**On the effective electron mass and band gap of crystals that contain beryllium**

In the table that follows, 11 crystals that contain beryllium are listed together with their effective electron mass and band gap. These values were not measured but calculated, with LDA in Quantum ESPRESSO 7.5. The calculations started from structures that had already been relaxed with PBEsol. No calculation was needed for the mean atomic mass, which was obtained from the formula of each crystal. With LDA, calculated band gaps usually came out smaller than measured values.

\begin{tabular}{lrrr}
\hline
crystal & electron mass (mₑ) & mean atomic mass (u) & band gap (eV) \\
\hline
BeSO4 (I-4) & 0.622 & 18 & 6.9 \\
MgBe2N2 (P-3m1) & 0.588 & 14 & 4.1 \\
BeSeO4 (I-4) & 0.784 & 25 & 4.0 \\
BeS (zinc blende) & 0.359 & 21 & 2.9 \\
BeTeO4 (I-4) & 0.653 & 33 & 2.7 \\
CaBe2N2 (P-3m1) & 0.629 & 17 & 1.8 \\
Zn3Be2Se4S (I-4m2) & 0.164 & 56 & 1.8 \\
Be2CdN2 (P-3m1) & 0.238 & 32 & 1.3 \\
Be5CdSe6 (P3m1) & 0.322 & 53 & 1.3 \\
Zn2BeCd3S6 (P3m1) & 0.159 & 56 & 1.3 \\
Zn6BeHgS8 (P3m1) & 0.192 & 54 & 1.1 \\
\hline
\end{tabular}

The largest effective electron mass in the table was that of BeSeO4, 0.784 mₑ, and the smallest was that of Zn2BeCd3S6, 0.159 mₑ. The mean atomic mass and the effective electron mass largely ran against each other: a higher mean atomic mass usually came with a smaller effective electron mass. An exception was found in BeSeO4 and MgBe2N2. Although the mean atomic mass was higher for BeSeO4 (25 u) than for MgBe2N2 (14 u), the effective electron mass of BeSeO4 was larger: 0.784 mₑ against 0.588 mₑ. The tendency was likewise broken by BeTeO4 when set beside BeS. Its mean atomic mass was higher, 33 u as opposed to 21 u for BeS, while its effective electron mass was larger, 0.653 mₑ as opposed to 0.359 mₑ. The series BeSO4 0.622 mₑ, BeSeO4 0.784 mₑ, BeTeO4 0.653 mₑ, in which one element moved down its group, showed no steady trend in the effective electron mass. For the 3 crystals that contain oxygen, the mean effective electron mass was 0.686 mₑ. For the rest of the table it was 0.331 mₑ.